# Maximum atomic spin moment, volume per atom and band gap on the k-point mesh of crystals that contain boron

Below are 15 crystals that contain boron with their maximum atomic spin moment, volume per atom and band gap on the k-point mesh, calculated with PBE+U using VASP 6.6.1. Zero stands for any gap under 0.1 eV.

| crystal | max. spin moment of an atom (μB) | volume per atom (Å³) | gap on the k-point mesh (eV) |
|---|---|---|---|
| Ca2Cr2BO7 (P-42_1m) | 2.57 | 12.5 | 0.73 |
| Gd3Ni7BC (P6_3/mmc) | 6.95 | 13.5 | 0.00 |
| Gd6Ti2B5 (R-3m) | 7.00 | 21.9 | 0.00 |
| Ca2FeB2O6 (P2_1/c) | 3.74 | 12.0 | 3.75 |
| Mn2BO3F (Pnma) | 4.65 | 11.4 | 2.41 |
| Eu3VB7 (Cmcm) | 6.65 | 12.8 | 0.00 |
| Ba3V3B2O12 (P-62m) | 1.05 | 12.9 | 0.47 |
| BaNi2B2O7 (Cmcm) | 2.06 | 12.6 | 1.84 |
| GdIr2B2 (Fddd) | 6.94 | 14.9 | 0.00 |
| EuPt2B2 (C2/c) | 6.68 | 15.5 | 0.00 |
| Eu3ReB7 (Cmcm) | 6.65 | 12.9 | 0.00 |
| Gd2Fe5B2C2 (C2/m) | 7.03 | 12.0 | 0.00 |
| EuCo12B6 (R-3m) | 6.66 | 10.1 | 0.00 |
| AlFe3B6O15 (R3) | 4.34 | 11.2 | 2.52 |
| Gd3WSiB6 (Cmcm) | 6.94 | 13.0 | 0.00 |

As a rule, a larger band gap on the k-point mesh comes with a smaller maximum atomic spin moment here, with some exceptions. AlFe3B6O15 and Ba3V3B2O12 are an exception. AlFe3B6O15 has a larger band gap on the k-point mesh than Ba3V3B2O12 (2.52 eV and 0.47 eV), but a larger maximum atomic spin moment (4.34 μB and 1.05 μB). Likewise, Ca2FeB2O6 has a larger band gap on the k-point mesh than BaNi2B2O7, at 3.75 eV against 1.84 eV, and still a larger maximum atomic spin moment, at 3.74 μB against 2.06 μB. Averaged over the 6 crystals that contain oxygen, the maximum atomic spin moment is 3.07 μB. For the others it is 6.83 μB. By maximum atomic spin moment, Gd2Fe5B2C2 comes out on top with 7.03 μB and Ba3V3B2O12 at the bottom with 1.05 μB.